### Crystals of space group P3m1: calculated c-axis thermal expansion coefficient at 300 K, entropy at 298 K, formation energy and mean nearest-neighbour distance

Calculations with PET-OMAD-S in UPET 0.3.1 provide the c-axis thermal expansion coefficient at 300 K, entropy at 298 K, formation energy and mean nearest-neighbour distance of the 6 crystals of space group P3m1 compiled below.

```
crystal	c-axis thermal expansion coefficient at 300 K (×10⁻⁶/K)	entropy at 298 K (J/(K·mol of atoms))	formation energy (eV/atom)	mean nearest-neighbour distance (Å)
AlBPN	2	11.75	-0.80	1.77
GaB2P3	1	16.31	-0.22	2.02
YGaN2	13	21.68	-0.94	2.02
AlB2SbP2	1	18.96	-0.01	2.11
MgBeSe2	17	28.36	-0.91	2.31
Al4Sb3As	-5	32.45	-0.17	2.59
```

AlB2SbP2 has the highest formation energy in the table (-0.01 eV/atom), and YGaN2 the lowest formation energy (-0.94 eV/atom). The data show a tendency for the formation energy to be lower in crystals whose c-axis thermal expansion coefficient at 300 K is larger. Comparing AlB2SbP2 with Al4Sb3As gives a counterexample. The c-axis thermal expansion coefficient at 300 K of AlB2SbP2 (1 ×10⁻⁶/K) exceeds that of Al4Sb3As (-5 ×10⁻⁶/K), while the formation energy of AlB2SbP2 (-0.01 eV/atom) is higher than that of Al4Sb3As (-0.17 eV/atom). Separating the 3 crystals that contain aluminium from the others gives mean formation energy values of -0.33 eV/atom and -0.69 eV/atom, respectively.